# Computed minimum direct gap and electron affinity across sheets that contain sulfur

This table contains 10 sheets that contain sulfur and their minimum direct gap and electron affinity, each calculated with LDA in Quantum ESPRESSO. Structural relaxation preceded these calculations and was carried out with r2SCAN+D3(BJ).

```
crystal,form,minimum direct gap (eV),electron affinity (eV)
GaS,single layer,2.588,4.01
WMoTe2S2,2 layers,1.204,4.13
MoSeS,single layer,1.582,4.27
WMoSe2S2,3 layers,1.351,4.36
MoS2,single layer,1.702,4.51
ZrS2,single layer,1.579,5.53
ZrHfS4,2 layers,1.016,5.54
Bi2S3,"parallel, S over Bi",0.781,5.61
TiZnAs2S8,single layer,0.382,5.72
Hf2TiS6,2 layers,0.522,5.85
```

The electron affinity ranges from 4.01 eV for GaS to 5.85 eV for Hf2TiS6. As a rule, though with exceptions, the crystals with a larger electron affinity have a smaller minimum direct gap. MoS2 and WMoTe2S2 run against this tendency: MoS2 has the larger electron affinity (4.51 eV against 4.13 eV), yet its minimum direct gap is larger (1.702 eV against 1.204 eV).